## Net spin moment per atom, density of states near the Fermi level, work function and surface energy across films with (100) faces

Quantum ESPRESSO 7.5 calculations with LDA give the net spin moment per atom, density of states near the Fermi level, work function and surface energy of the 6 films with (100) faces listed here.

| crystal | crystal structure | film | net moment per atom (μB) | DOS within 0.2 eV of the Fermi level (states/eV per atom) | work function (eV) | surface energy (J/m²) |
|---|---|---|---|---|---|---|
| Ni5Pd2(100) | C2/m | 4.2 Å | 0.606 | 1.84 | 5.2 | 2.506 |
| Ni6Pt(100) | C2/m | 5.0 Å | 0.648 | 1.77 | 5.0 | 2.993 |
| MnGaSn(100) | P4/nmm | 8.1 Å | 0.827 | 0.62 | 4.7 | 1.307 |
| TaMnGe4(100) | C2/m | 12.2 Å | 0.204 | 0.63 | 4.9 | 1.263 |
| CrCoAs(100) | P4/nmm | 3.5 Å | 0.001 | 1.15 | 5.0 | 1.997 |
| Co3Pd4(100) | C2/m | 5.2 Å | 1.065 | 1.24 | 5.1 | 2.194 |

- Crystals with a higher density of states near the Fermi level mostly have a larger work function as well.
- Compared with Co3Pd4(100), Ni6Pt(100) has a higher density of states near the Fermi level, 1.77 states/eV per atom against 1.24 states/eV per atom, but a smaller work function, 5.0 eV against 5.1 eV.
- Ni5Pd2(100) has the largest work function (5.2 eV), MnGaSn(100) the smallest (4.7 eV).